This brief covers 6 germanium interstitials in crystals that contain tin. For each, it gives maximum shift of a host atom and defect formation energy. The values come from PBEsol calculations run in GPAW.

| crystal | crystal structure | defect | max. shift of a host atom (Å) | defect formation energy (eV) |
|---|---|---|---|---|
| Ge3Sn | R3m | Ge interstitial, cell of 29 atoms | 0.12 | 2.503 |
| Ge3SnTe4 | Cm | Ge interstitial, cell of 25 atoms | 0.50 | 1.985 |
| SiGe2Sn | R3m | Ge interstitial, cell of 29 atoms | 1.57 | 2.200 |
| SiGe2SnO8 | C2 | Ge interstitial, cell of 25 atoms | 1.83 | 0.876 |
| Si14GeSn | P-42m | Ge interstitial, cell of 33 atoms | 0.17 | 2.949 |
| Si3GeSn2 | P3m1 | Ge interstitial, cell of 25 atoms | 1.84 | 2.192 |

For maximum shift of a host atom, the Ge interstitial in Si3GeSn2 leads with 1.84 Å. The Ge interstitial in Ge3Sn comes last with 0.12 Å. Sorting by maximum shift of a host atom roughly reverses the order by defect formation energy. The crystals with a larger maximum shift of a host atom mostly show a lower defect formation energy. Compare the Ge interstitial in SiGe2Sn with the Ge interstitial in Ge3SnTe4. The maximum shift of a host atom of the Ge interstitial in SiGe2Sn is larger, at 1.57 Å against 0.50 Å. The defect formation energy of the Ge interstitial in SiGe2Sn is higher, at 2.200 eV against 1.985 eV. This breaks the trend. Compare the Ge interstitial in SiGe2SnO8 and the Ge interstitial in Si3GeSn2. Their maximum shifts of a host atom are 1.83 Å and 1.84 Å, nearly equal. Their defect formation energies are 0.876 eV and 2.192 eV, clearly apart.

All defects are in the neutral state. Energies are given for exchange of atoms with the pure elements.